We consider 11 point defects in crystals that contain aluminium. For each of them, change in volume per atom and distance to the site's neighbours were calculated with PBE, using VASP 6.6.1.

```
crystal      crystal structure                      defect  change in volume (%)  mean distance to neighbours (Å)
AlIn5Sb4As2               P3m1   S-doped, cell of 48 atoms                −0.765                             2.74
AlGaIn2Sb4                P3m1  Hg-doped, cell of 32 atoms                −0.439                             2.80
AlGaInP3                  P3m1  Si-doped, cell of 24 atoms                −0.590                             2.33
MnAl2Te4                 I-42m  Ge-doped, cell of 28 atoms                 0.472                             2.77
KAlTeSe                   Fmmm  Pb-doped, cell of 32 atoms                 2.629                             2.93
AlGa5As5P                   Pm  Ge-doped, cell of 24 atoms                 1.442                             2.52
TiAl4W                   I-4m2  Hf-doped, cell of 24 atoms                 1.624                             2.86
AlGaSbAs                  Pmm2                      25% Fe                −1.563                             2.51
AlGa5Sb5As                  Cm                    6.67% Sn                 1.843                             2.82
AlIn4As3P2                 R3m                      25% Cd                −0.626                             2.60
AlIn5Sb6                    Cm                    6.67% Cd                −0.329                             2.82
```

Next we compare the change in volume per atom with the distance to the site's neighbours. Crystals with a larger change in volume per atom mostly have a larger distance to the site's neighbours as well. Ge-doped AlGa5As5P and Hg-doped AlGaIn2Sb4 run against this tendency. Although Ge-doped AlGa5As5P has the larger change in volume per atom (1.442 %, compared with −0.439 % for Hg-doped AlGaIn2Sb4), its distance to the site's neighbours of 2.52 Å is smaller than the 2.80 Å of Hg-doped AlGaIn2Sb4. The mean distance to the site's neighbours depends on the group. It is 2.48 Å for the 3 crystals that contain phosphorus. It is 2.78 Å for those that do not. The largest distance to the site's neighbours in the table belongs to Pb-doped KAlTeSe, at 2.93 Å. The smallest belongs to Si-doped AlGaInP3, at 2.33 Å.